The 9 crystals of space group P2 in the table come with their formation energy and band gap. These are PBE+D3(BJ) results from VASP 6.6.1. The column for mean atomic mass comes from the formula alone.

```
crystal    formation energy (eV/atom)  mean atomic mass (u)  band gap (eV)
HfSnI8                        -0.9326                 131.2          0.507
ZrHfI8                        -1.2450                 128.5          1.758
ZrHfI4Cl4                     -1.5806                  91.9          1.913
Cu2WSe2S2                     -0.3319                  76.1          1.002
Zr2HfTaS8                     -1.5212                  66.5          0.000
TaInCl8                       -1.3050                  57.9          2.623
TaGaCl8                       -1.3333                  53.4          2.770
TaAlCl8                       -1.4867                  49.2          2.697
HfSnF8                        -3.0017                  44.9          4.073
```

The largest band gap in the table belongs to HfSnF8, at 4.073 eV. The smallest belongs to Zr2HfTaS8, at 0.000 eV. In this table, the mean atomic mass tends to drop as the band gap rises. ZrHfI8 breaks the pattern when set beside Zr2HfTaS8. Its band gap is larger (1.758 eV against 0.000 eV). Its mean atomic mass, however, is higher (128.5 u against 66.5 u).